Below are the mean nearest-neighbour distance and maximum zone-centre phonon frequency without LO shift of 17 crystals of three elements, each obtained from a PBE+D3(BJ) calculation in SIESTA 5.4.2.

\begin{tabular}{lrr}
\hline
crystal & mean nearest-neighbour distance (Å) & max. phonon at Γ, no LO shift (cm⁻¹) \\
\hline
CdZnS2 (P-4m2) & 2.41 & 308.36 \\
AlIn3O6 (R3) & 2.01 & 619.43 \\
In2AsN (Pmn2\_1) & 2.31 & 469.48 \\
Ga3As2N (I-4m2) & 2.27 & 439.03 \\
Mg2AsCl (P3m1) & 2.54 & 355.67 \\
Zn3HgS4 (P-4m2) & 2.38 & 324.53 \\
Mg2AsCl (R3m) & 2.55 & 326.41 \\
Mg3Ag2Te4 (P-43m) & 2.81 & 271.00 \\
MgGeN2 (R-3m) & 2.10 & 666.97 \\
BaLiP (P-62m) & 3.00 & 304.91 \\
Ga2SbAs (P3m1) & 2.53 & 254.75 \\
Mg2SeS (P3m1) & 2.49 & 382.23 \\
ZnSnN2 (R-3m) & 2.25 & 539.78 \\
Al2SbAs (P3m1) & 2.53 & 364.21 \\
GaInSb2 (R3m) & 2.72 & 213.62 \\
Li5BrCl4 (I4/mmm) & 2.50 & 393.47 \\
In5As4P (R3m) & 2.63 & 311.68 \\
\hline
\end{tabular}

Where the maximum zone-centre phonon frequency without LO shift is higher, the mean nearest-neighbour distance is usually smaller. Mg2AsCl (P3m1) runs against this: its maximum zone-centre phonon frequency without LO shift is higher than that of CdZnS2 (355.67 cm⁻¹ against 308.36 cm⁻¹), yet its mean nearest-neighbour distance is larger (2.54 Å against 2.41 Å). For BaLiP the mean nearest-neighbour distance is 3.00 Å, the largest mean nearest-neighbour distance listed. For AlIn3O6 it is 2.01 Å, the smallest mean nearest-neighbour distance listed.